Volume per atom and density in a set of crystals of space group I4/mmm that contain nitrogen

This table reports calculated volume per atom and density for 9 crystals of space group I4/mmm that contain nitrogen. The calculations were made with PET-MAD-S 1.6 in UPET. The mean atomic mass in the table is not a result of the calculations but follows from the chemical formula.

```
crystal   volume per atom (Å³)  density (g/cm³)  mean atomic mass (u)
MgN2                      9.86            2.936                  17.4
Sc3Al2N5                 10.22            4.205                  25.9
Mg2ZnN2                  11.86            3.977                  28.4
Ti5C2N3                   9.82            5.163                  30.5
Sc3Ga2N5                 10.67            5.358                  34.4
Sc3In2N5                 11.85            6.088                  43.5
Hf2Ti3N5                 10.50            9.022                  57.1
Zr3HfN4                  12.03            8.769                  63.5
Hf3CN2                   11.93           13.350                  95.9
```

Where one crystal has a higher mean atomic mass than another, its volume per atom is in most cases larger too. Hf2Ti3N5 does not fit this tendency: its mean atomic mass is higher than that of Mg2ZnN2 (57.1 u against 28.4 u), yet its volume per atom is smaller (10.50 Å³ against 11.86 Å³). For Sc3Al2N5 10.22 Å³, Sc3Ga2N5 10.67 Å³, Sc3In2N5 11.85 Å³, which varies only one element down a group of the periodic table, the volume per atom rises from each member to the next. Among these crystals, the volume per atom reaches its maximum of 12.03 Å³ for Zr3HfN4 and its minimum of 9.82 Å³ for Ti5C2N3.